Worked example: maximum atomic spin moment and band gap on the k-point mesh of crystals of space group Pmn2_1

Here we look at 14 crystals of space group Pmn2_1. Their maximum atomic spin moment and band gap on the k-point mesh, given in the table, come from calculations with r2SCAN carried out in VASP. The calculations were done on structures relaxed beforehand with a separate method, PBE+U. Gaps under 0.1 eV are given as zero. Note that the column for the mean atomic mass comes from the formula alone and not from the calculations.

```
crystal     max. spin moment of an atom (μB)  gap on the k-point mesh (eV)  mean atomic mass (u)
NaVB2O6                                 0.00                          2.26                  19.2
LiLuCr2O6                               2.15                          0.14                  38.2
CaYCr2O6                                2.48                          0.00                  32.9
LiVMnO5                                 2.74                          0.80                  24.1
Na4LiCoO4                               2.86                          0.99                  22.2
Cr2CdB2O7                               2.90                          1.26                  29.2
Mg2MnCr2O8                              2.96                          0.00                  25.8
KNbMn3O9                                3.00                          0.00                  31.5
MnAg5O4                                 3.58                          0.15                  65.8
Li2FeSiO4                               3.59                          1.07                  20.2
Fe3GeO5                                 3.60                          0.00                  35.6
Na2FeGeO4                               3.60                          0.00                  29.8
Rb5FeO4                                 3.92                          1.46                  54.7
Li2MnSiO4                               4.50                          3.18                  20.1
```

- The maximum atomic spin moment does not follow the mean atomic mass in any obvious way here.
- The maximum atomic spin moment ranges from 0.00 μB for NaVB2O6 up to 4.50 μB for Li2MnSiO4.
- If we split the table, the 3 crystals that contain sodium come to a mean maximum atomic spin moment of 2.15 μB, and the remaining ones to 3.22 μB.

We should add that calculations like these do not establish that all of the crystals can be made. Some of them exist only on paper.